### Crystals of space group P-3m1 that contain selenium: calculated band gap and lattice parameter a

For 13 crystals of space group P-3m1 that contain selenium, the band gap and lattice parameter a were calculated with vdW-DF-cx in SIESTA. The values are collected in the following table.

| crystal | band gap (eV) | a (Å) |
|---|---|---|
| ReSeS | 0.00 | 3.182 |
| WMoSe4 | 0.88 | 3.304 |
| NbSeS | 0.00 | 3.386 |
| WTeSe | 0.59 | 3.425 |
| Hf2TiSe6 | 0.00 | 3.677 |
| Lu2SeO2 | 2.14 | 3.741 |
| SnSeS | 0.61 | 3.802 |
| PtSnSe4 | 0.00 | 3.823 |
| Al2TeSe | 0.93 | 3.927 |
| Ga2TeSe | 0.39 | 3.953 |
| SnTeSe | 0.00 | 4.006 |
| La2SeO2 | 2.39 | 4.075 |
| Bi2Se | 0.00 | 4.235 |

Knowing the lattice parameter a of a crystal in this table gives no clear indication of its band gap.